### Table of band gap and linear thermal expansion coefficient at 300 K for crystals of space group R3m

Using VASP at the PBEsol level, we calculated the band gap and linear thermal expansion coefficient at 300 K of 8 crystals of space group R3m. The results are tabulated below.

```
crystal   band gap (eV)  linear thermal expansion at 300 K (×10⁻⁶/K)
CdPbTeSe           0.00                                           19
Si7Sn              0.00                                            3
HgCdTe2            0.00                                            6
GaTlAsP            0.00                                            6
In2AsP             0.00                                            5
ZrTiC              0.00                                            5
MgPbTeSe           0.43                                           18
RbBrO3             3.70                                           53
```

Of the crystals listed, RbBrO3 has the largest linear thermal expansion coefficient at 300 K (53 ×10⁻⁶/K) and Si7Sn the smallest (3 ×10⁻⁶/K). Crystals with a larger band gap generally have a larger linear thermal expansion coefficient at 300 K as well, although the trend is not without exceptions. The tendency does not hold for MgPbTeSe and CdPbTeSe. The band gap is 0.43 eV for MgPbTeSe and 0.00 eV for CdPbTeSe, while the linear thermal expansion coefficient at 300 K is 18 ×10⁻⁶/K and 19 ×10⁻⁶/K respectively, so the linear thermal expansion coefficient at 300 K of MgPbTeSe is smaller.

As is usual for PBEsol, the band gaps here are likely to be smaller than those measured.